### Point defects in crystals that contain cadmium, calculated change in volume per atom and distance to the site's neighbours

Logged here are 9 point defects in crystals that contain cadmium with their change in volume per atom and distance to the site's neighbours, computed at the PBEsol level using VASP.

```
crystal      crystal structure                                                             defect  change in volume (%)  mean distance to neighbours (Å)
ZnCdO2                      Cm                                                           11.1% Ga                -1.788                             1.88
Mg2Zn3CdO6                  Cm                                                           16.7% Ga                 0.702                             1.89
Mg2ZnCdO4                   Pm  Fe-doped, −1% biaxial strain in the (001) plane, cell of 32 atoms                 0.235                             1.95
Cd2HgS3                  I-4m2                                         Cu-doped, cell of 30 atoms                -2.737                             2.28
CsCdBr3       cubic perovskite                                                           14.3% Au                 0.482                             2.72
Cd3Hg3Se4S2               P3m1                                                           8.33% Sb                 0.879                             2.72
ZnIn4CdS8                I-4m2                                         Pb-doped, cell of 28 atoms                 1.574                             2.75
Cd2SeS                  P4/mmm                                                             25% As                 1.267                             2.79
Mg2Cd2HgTe5                R3m                                                           16.7% Sb                 1.779                             3.02
```

Of the crystals listed, Mg2Cd2HgTe5 with 16.7% Sb has the largest distance to the site's neighbours, at 3.02 Å, whilst ZnCdO2 with 11.1% Ga has the smallest, at 1.88 Å. There is a general tendency in the table for a larger change in volume per atom to go with a larger distance to the site's neighbours, although it does not hold for every pair. Compare Mg2Zn3CdO6 with 16.7% Ga and Cu-doped Cd2HgS3. Although Mg2Zn3CdO6 with 16.7% Ga has the larger change in volume per atom (0.702 %, with -2.737 % for Cu-doped Cd2HgS3), its distance to the site's neighbours is smaller, at 1.89 Å against 2.28 Å.